The table below lists the density and minimum direct gap of 11 crystals of space group C2/m, calculated with rev-vdW-DF2 in Quantum ESPRESSO 7.5.

| crystal | density (g/cm³) | minimum direct gap (eV) |
|---|---|---|
| CdSnCl4 | 3.778 | 3.15 |
| AlB2N3 | 2.414 | 2.91 |
| AlB3N4 | 2.385 | 2.79 |
| ZrHfS4 | 4.943 | 0.79 |
| CdSnBr4 | 4.811 | 2.65 |
| Zr2Hf3S10 | 5.149 | 0.98 |
| As2Se3 | 5.353 | 0.58 |
| TeBr | 5.192 | 0.83 |
| CdSnI4 | 5.316 | 2.05 |
| ZrHf4S10 | 5.613 | 0.89 |
| PdGeS3 | 4.252 | 1.30 |

Of all entries, CdSnCl4 had the largest minimum direct gap (3.15 eV) and As2Se3 the smallest (0.58 eV). As a rule, where the minimum direct gap was larger, the density was lower. The trend did not hold for CdSnI4 compared with ZrHfS4. Although CdSnI4 had the larger minimum direct gap (2.05 eV versus 0.79 eV), its density (5.316 g/cm³) was higher than that of ZrHfS4 (4.943 g/cm³).